Calculated electron affinity, ionisation energy and band gap of films that contain antimony

The table lists the electron affinity, ionisation energy and band gap of 10 films that contain antimony, all calculated with HSE06 in VASP 6.6.1. Structures used here come from an earlier relaxation with PBEsol.

| crystal | crystal structure | film | electron affinity (eV) | ionisation energy (eV) | band gap (eV) |
|---|---|---|---|---|---|
| Ga3SbAs2(11-20) | P3m1 | 4.1 Å | 3.5 | 5.5 | 2.0 |
| AlGaInSb3(11-20) | P3m1 | 4.4 Å | 3.5 | 5.3 | 1.8 |
| Na2Mg2SbAs(110) | Pmma | 4.5 Å | 2.5 | 4.1 | 1.6 |
| GaSb(11-20) | wurtzite | 8.6 Å | 3.6 | 5.1 | 1.5 |
| Al2SbAs(11-20) | R3m | 8.4 Å | 4.0 | 5.5 | 1.5 |
| Ga3Sb2As(100) | Imm2 | 8.4 Å | 3.7 | 5.1 | 1.4 |
| Al3SbAs2(100) | Imm2 | 10.3 Å | 4.3 | 5.6 | 1.3 |
| AlSb(110) | zinc blende | 17.4 Å | 4.0 | 5.3 | 1.3 |
| AlGa2Sb3(100) | Imm2 | 8.7 Å | 3.8 | 5.0 | 1.3 |
| InSb(110) | zinc blende | 13.8 Å | 3.7 | 4.9 | 1.2 |

Taken over the whole table, a smaller electron affinity is mostly found together with a larger band gap. With a band gap of 1.5 eV, Al2SbAs(11-20) exceeds InSb(110) (1.2 eV) in this respect, yet the electron affinity of Al2SbAs(11-20), 4.0 eV, is larger than that of InSb(110), 3.7 eV.

On average, the electron affinity is 3.9 eV for the 5 crystals that contain aluminium and 3.4 eV for the rest. At 4.3 eV, the electron affinity of Al3SbAs2(100) is the largest in the set. That of Na2Mg2SbAs(110), 2.5 eV, is the smallest.